### Table of mean nearest-neighbour distance, band gap and ionisation energy for a set of films with (11-20) faces that contain tellurium

The following table gives calculated values for 6 films with (11-20) faces that contain tellurium. The mean nearest-neighbour distance, band gap and ionisation energy were computed with LDA, and all runs were performed with the unnamed plane-wave code.

\begin{tabular}{lrrrrr}
\hline
crystal & crystal structure & film & mean nearest-neighbour distance (Å) & band gap (eV) & ionisation energy (eV) \\
\hline
Zn5Be15Te2S18(11-20) & – & 9 Å, Te at the surface & 2.0756 & 2.217 & 6.1 \\
ZnCdTeSe(11-20) & R3m & 6.3 Å & 2.4895 & 1.521 & 5.6 \\
Be2Cd2HgTe5(11-20) & R3m & 4.3 Å & 2.5175 & 2.085 & 5.6 \\
MgSnTeS(11-20) & R3m & 10.1 Å & 2.5864 & 0.558 & 4.7 \\
CdSnTe2(11-20) & R-3m & 4.3 Å & 2.7879 & 0.721 & 5.0 \\
CdPbTe2(11-20) & R-3m & 8.7 Å & 2.8360 & 0.388 & 4.9 \\
\hline
\end{tabular}

The values of ionisation energy are bounded by those of Zn5Be15Te2S18(11-20) and MgSnTeS(11-20), at 6.1 eV and 4.7 eV respectively. Where the band gap is larger, the ionisation energy is usually higher too. This does not hold for MgSnTeS(11-20) and CdPbTe2(11-20). The band gap is 0.558 eV for MgSnTeS(11-20) and 0.388 eV for CdPbTe2(11-20), while the ionisation energy is 4.7 eV and 4.9 eV, so the ionisation energy of MgSnTeS(11-20) is lower.